Crystals that contain tantalum: bulk modulus and mean nearest-neighbour distance

The bulk modulus and mean nearest-neighbour distance below were calculated for 11 crystals that contain tantalum with optB88-vdW, using CP2K 2026.2. The mean atomic mass is not a calculated result but follows from the formula.

```
crystal  structure  bulk modulus (GPa)  mean nearest-neighbour distance (Å)  mean atomic mass (u)
Ta3Ge        Pm-3n               183.1                               2.6662                 153.9
TaP      rock salt               180.7                               2.5359                 106.0
Ta3Nb        Fm-3m               189.8                               2.8658                 158.9
TaP        WC type               197.8                               2.5463                 106.0
TaC      rock salt               324.9                               2.2340                  96.5
TaN      rock salt               330.4                               2.2013                  97.5
TaVC2       P4/mmm               307.8                               2.1674                  64.0
TaSe2         Pa-3               105.5                               2.6325                 113.0
TiTaC2      P4/mmm               291.9                               2.2014                  63.2
TaVMo         P3m1               208.2                               2.6864                 109.3
HfTaC2      P4/mmm               283.1                               2.2668                  95.9
```

In most cases, a crystal with a higher bulk modulus has a smaller mean nearest-neighbour distance. One exception is TaVMo compared with TaP (rock salt): a higher bulk modulus (208.2 GPa against 180.7 GPa), but a larger mean nearest-neighbour distance (2.6864 Å against 2.5359 Å). Mean bulk modulus: 301.9 GPa for the 4 crystals that contain carbon, 199.4 GPa for the others.